**Sheets that contain sulfur: band gap and electron affinity**

Calculations with LDA in GPAW supply the band gap and electron affinity of 11 sheets that contain sulfur, and these values make up the table below. It should be mentioned that the crystal structures had been relaxed with PBE+D3(BJ) before these values were calculated.

\begin{tabular}{lrrr}
\hline
crystal & form & band gap (eV) & electron affinity (eV) \\
\hline
TiS3 & single layer & 0.19 & 5.41 \\
GeSnS4 & 3 layers & 0.75 & 5.74 \\
ZrS2 & 3 layers & 0.76 & 5.76 \\
Bi2S3 & turned 180°, S over S & 0.82 & 5.62 \\
HfS2 & 4 layers & 0.87 & 5.62 \\
WS2 & 5 layers & 0.92 & 4.38 \\
SnP2S6 & single layer & 1.20 & 5.17 \\
PtS2 & parallel, S over S & 1.25 & 5.00 \\
SnS2 & parallel, S over a deeper S & 1.36 & 5.41 \\
GaS & 4 layers & 1.59 & 4.29 \\
W2MoS6 & single layer & 1.85 & 4.19 \\
\hline
\end{tabular}

The largest band gap in the table belongs to W2MoS6 (1.85 eV), the smallest to TiS3 (0.19 eV). In most cases, the crystals whose electron affinity is larger are those whose band gap is smaller. One exception is SnS2. Its electron affinity of 5.41 eV exceeds the 4.38 eV of WS2, while its band gap, at 1.36 eV, is larger than that of WS2, at 0.92 eV. Consider, too, ZrS2 and TiS3. Here ZrS2 has the larger electron affinity, 5.76 eV against 5.41 eV, while its band gap of 0.76 eV is larger than that of TiS3 (0.19 eV).